Table of band gap and mean nearest-neighbour distance for 8 crystals of space group P4/mmm that contain fluorine. The calculations were done in the unnamed code with r2SCAN. Mean atomic mass comes straight from the formula, not from the calculations.

| crystal | band gap (eV) | mean nearest-neighbour distance (Å) | mean atomic mass (u) |
|---|---|---|---|
| Li2ClF | 7.31 | 2.300 | 17 |
| SrMgF4 | 6.52 | 2.272 | 31 |
| CsRbF2 | 5.90 | 2.921 | 64 |
| CaZnF4 | 5.08 | 2.227 | 30 |
| CaCdF4 | 4.98 | 2.343 | 38 |
| CsLiCdF4 | 3.77 | 2.342 | 47 |
| Ag2ClF | 0.71 | 2.544 | 68 |
| TiCoF6 | 0.00 | 1.877 | 28 |

CsRbF2 comes out with the largest mean nearest-neighbour distance, 2.921 Å. The smallest mean nearest-neighbour distance belongs to TiCoF6, at 1.877 Å. On the whole, crystals with a larger mean nearest-neighbour distance also have a higher mean atomic mass, though not every pair follows this. Li2ClF and CaZnF4 don't fit this. The mean nearest-neighbour distance of Li2ClF is larger (2.300 Å vs. 2.227 Å), but its mean atomic mass of 17 u is lower than the 30 u of CaZnF4.